## The effective hole mass and band gap of crystals of space group Imm2

The values in the table are the effective hole mass and band gap of 8 crystals of space group Imm2, each calculated with LAK in VASP. The atomic positions and cells came from an earlier relaxation with PBE.

| crystal | hole mass (mₑ) | band gap (eV) |
|---|---|---|
| LuScTa2O8 | 2.2 | 3.8 |
| Al6GaAs6P | 0.3 | 2.1 |
| ScTa2AlO8 | 2.1 | 3.4 |
| SnPb4Te4Se | 0.1 | 0.8 |
| ZrTi2GeO8 | 2.0 | 2.1 |
| Al3As2P | 0.3 | 2.2 |
| ZrHfTi2O8 | 2.2 | 2.8 |
| Al4GaIn2Sb7 | 0.1 | 0.9 |

Averaged over the 4 crystals that contain oxygen, the effective hole mass came to 2.1 mₑ. For the others it was 0.2 mₑ. Where the effective hole mass was larger, the band gap was usually larger too. One exception was ZrTi2GeO8 compared with Al3As2P. Its effective hole mass was larger, at 2.0 mₑ versus 0.3 mₑ, but its band gap, at 2.1 eV, was smaller than the 2.2 eV of Al3As2P.